# Calculated density of states near the Fermi level and defect formation energy for barium vacancies

We ran r2SCAN calculations in GPAW for 9 barium vacancies, and the table shows the resulting density of states near the Fermi level and defect formation energy.

```
crystal     crystal structure                                      defect  DOS within 0.4 eV of the Fermi level (states/eV per atom)  defect formation energy (eV)
Ba3Sc2HfO9              P-3m1  Ba vacancy (site 1 of 2), cell of 29 atoms                                                       0.94                         10.28
BaCoO3               P6_3/mmc                Ba vacancy, cell of 29 atoms                                                       0.31                          8.50
BaMoO3       cubic perovskite                Ba vacancy, cell of 34 atoms                                                       0.37                          3.80
BaAu2                  P6/mmm                Ba vacancy, cell of 35 atoms                                                       0.26                          3.39
BaSi2               CdI2 type                Ba vacancy, cell of 26 atoms                                                       0.35                          2.51
BaPd2             cubic Laves                Ba vacancy, cell of 23 atoms                                                       0.30                          1.56
Ba3Ca                P6_3/mmc                Ba vacancy, cell of 23 atoms                                                       1.69                          1.13
Ba3N                 P6_3/mcm                Ba vacancy, cell of 23 atoms                                                       0.73                          0.94
BaHg                CsCl type                Ba vacancy, cell of 31 atoms                                                       0.80                          0.71
```

The defect formation energy does not follow the density of states near the Fermi level in any obvious pattern within this set. The density of states near the Fermi level spans from 0.26 states/eV per atom for the Ba vacancy in BaAu2 up to 1.69 states/eV per atom for the Ba vacancy in Ba3Ca.

Defect energies are given for neutral defects, with atoms exchanged with the pure elements.